The following table gives the maximum zone-centre phonon frequency without LO shift, volume per atom and bulk modulus for 6 crystals of space group P-6m2. These values come from vdW-DF-C09 calculations carried out in SIESTA. The mean atomic mass follows from the formula alone and does not depend on the calculations.

```
crystal  max. phonon at Γ, no LO shift (cm⁻¹)  volume per atom (Å³)  mean atomic mass (u)  bulk modulus (GPa)
In2SeS                                  280.7                  27.8                    85                  35
MoSnS4                                  421.0                  19.5                    57                  58
ReSnS4                                  393.9                  19.4                    72                  62
LaScO3                                  647.0                  18.5                    46                 115
B2PN                                   1355.8                  11.8                    17                 106
AlN                                     841.6                  11.3                    20                 120
```

The bulk modulus is highest for AlN (120 GPa) and lowest for In2SeS (35 GPa). Crystals with a higher bulk modulus tend to have a smaller volume per atom. LaScO3 departs from this trend. Its bulk modulus is higher than that of B2PN (115 GPa against 106 GPa), yet its volume per atom is larger (18.5 Å³ against 11.8 Å³). The mean bulk modulus is 52 GPa among the 3 crystals that contain sulfur and 114 GPa among the rest.